### The density and mean nearest-neighbour distance of crystals that contain magnesium from calculation

Here we turn to 7 crystals that contain magnesium. Their density and mean nearest-neighbour distance, as listed in the table, come from calculations with PET-OMat-S performed in UPET.

| crystal | structure | density (g/cm³) | mean nearest-neighbour distance (Å) |
|---|---|---|---|
| CaMgHN | I4_1md | 2.4 | 2.2227 |
| Mg4ZnTe3S2 | R3m | 3.5 | 2.5905 |
| Mg7Zn2CdSe4S6 | P1 | 3.2 | 2.4618 |
| MgCdC2S6 | R-3 | 3.0 | 1.9056 |
| MgHg5S6 | Cm | 6.4 | 2.5559 |
| MgB6 | Pm-3m | 2.1 | 1.8406 |
| Mg3Au | P-3c1 | 5.5 | 2.7882 |

No crystal in the table exceeds Mg3Au in mean nearest-neighbour distance (2.7882 Å), and none falls below MgB6 (1.8406 Å). The table shows a general tendency for the mean nearest-neighbour distance to rise with the density, even if individual crystals depart from it. The tendency is not without exceptions. Thus MgCdC2S6 has a higher density than CaMgHN (3.0 g/cm³ against 2.4 g/cm³), yet its mean nearest-neighbour distance is smaller: 1.9056 Å compared with 2.2227 Å.